Calculations with PET-OMat-S, performed in UPET, provide the volume per atom, density and minimum optical phonon frequency of the 7 crystals of three elements shown below.

| crystal | volume per atom (Å³) | density (g/cm³) | min. optical phonon at Γ (cm⁻¹) |
|---|---|---|---|
| VSiGe (I4mm) | 13.9 | 6.1 | 200.8 |
| SrCo2O3 (Cmmm) | 13.7 | 5.1 | 124.0 |
| Ti5VN6 (C2/m) | 9.5 | 5.5 | 92.1 |
| ScAl3C3 (P6_3/mmc) | 11.7 | 3.3 | 66.5 |
| GaPt2Sb (Pmn2_1) | 18.4 | 13.1 | 51.0 |
| Zn3Pt3As2 (Pmm2) | 16.1 | 12.0 | −60.5 |
| Au3BrCl2 (Immm) | 27.8 | 7.4 | −178.2 |

The highest density belongs to GaPt2Sb (13.1 g/cm³), the lowest to ScAl3C3 (3.3 g/cm³). Across the table, the volume per atom is usually larger where the density is higher. The tendency does not hold for Ti5VN6 and SrCo2O3: Ti5VN6 has the higher density of the two, 5.5 g/cm³ against 5.1 g/cm³, but its volume per atom, 9.5 Å³, is smaller than that of SrCo2O3, 13.7 Å³. Mean atomic mass divided by volume per atom gives the density. When the mass is in u and the volume in Å³, a factor of 1.6605 converts this to g/cm³.

By convention, imaginary phonon frequencies are listed in the table as negative numbers. A structure with such a frequency is not stable in this form.